### The calculated density of states near the Fermi level and distance to the site's neighbours of a set of point defects in crystals that contain yttrium

The table brings together 16 point defects in crystals that contain yttrium and their density of states near the Fermi level and distance to the site's neighbours, every figure the result of a calculation with r2SCAN, run in VASP.

| crystal | crystal structure | defect | DOS within 0.4 eV of the Fermi level (states/eV per atom) | mean distance to neighbours (Å) |
|---|---|---|---|---|
| YSc6N7 | R-3m | 4.76% O | 0.07 | 2.32 |
| YAs | rock salt | Ge-doped, cell of 32 atoms | 0.19 | 2.91 |
| YCuAs2 | P4/nmm | P-doped, cell of 32 atoms | 0.22 | 2.39 |
| YC2 | I4/mmm | N-doped, cell of 24 atoms | 0.24 | 1.31 |
| YB2 | P6/mmm | Hf-doped, cell of 24 atoms | 0.27 | 2.63 |
| YAuSn | P6_3mc | 16.7% Cd | 0.30 | 3.00 |
| YIn3N4 | Pm-3m | 25% C | 0.36 | 2.38 |
| YS | rock salt | 12.5% Se | 0.42 | 2.91 |
| YNb6Sn6 | P6/mmm | 16.7% Al | 0.45 | 2.88 |
| Y3Pd4 | R-3 | Au-doped, cell of 28 atoms | 0.52 | 2.98 |
| YNi4B | P6/mmm | 16.7% C | 0.56 | 1.98 |
| Y5Si3 | P6_3/mcm | 8.33% Bi | 0.57 | 3.30 |
| YRu3B2 | P6/mmm | 25% Lu | 0.64 | 3.12 |
| YPt5 | P6/mmm | Sc-doped, cell of 36 atoms | 0.64 | 3.30 |
| YIr2 | cubic Laves | Hf-doped, cell of 24 atoms | 0.71 | 3.12 |
| YOs2 | P6_3/mmc | 8.33% Hf | 0.86 | 3.12 |

On the whole, crystals with a larger distance to the site's neighbours also have a higher density of states near the Fermi level, though the rule is not strict. The trend is not without exceptions. The distance to the site's neighbours of Ge-doped YAs is larger than that of YNi4B with 16.7% C, 2.91 Å compared with 1.98 Å, but the density of states near the Fermi level of Ge-doped YAs is lower: 0.19 states/eV per atom against 0.56 states/eV per atom. YOs2 with 8.33% Hf has the highest density of states near the Fermi level in the table, 0.86 states/eV per atom, and YSc6N7 with 4.76% O the lowest density of states near the Fermi level, 0.07 states/eV per atom.